## Results for crystals that contain germanium: shear moduli

The table below covers 8 crystals that contain germanium. Its columns give the shear moduli. None of these values was measured. They come from r2SCAN calculations in VASP. The mean atomic mass is not a calculated result. It follows from the formula.

\begin{tabular}{lrr}
\hline
crystal & shear modulus (GPa) & mean atomic mass (u) \\
\hline
GeO2 (rutile) & 151 & 34.9 \\
SiGeSn2O8 (I-4m2) & 89 & 38.8 \\
Si3Ge (P3m1) & 66 & 39.2 \\
GeSnO4 (Cmmm) & 119 & 42.6 \\
Si4Ge3Sn (P-43m) & 56 & 56.1 \\
Ge3C (P-4m2) & 76 & 57.5 \\
Cu2Ge (antifluorite) & 24 & 66.6 \\
Ga4SiGeSe2 (I-4) & 37 & 67.2 \\
\hline
\end{tabular}

Crystals with a higher shear modulus tend to have a lower mean atomic mass. Take GeSnO4 and SiGeSn2O8. The shear modulus of GeSnO4 is higher, 119 GPa against 89 GPa. But its mean atomic mass is higher, 42.6 u against 38.8 u. The highest shear modulus belongs to GeO2 (151 GPa). The lowest shear modulus belongs to Cu2Ge (24 GPa).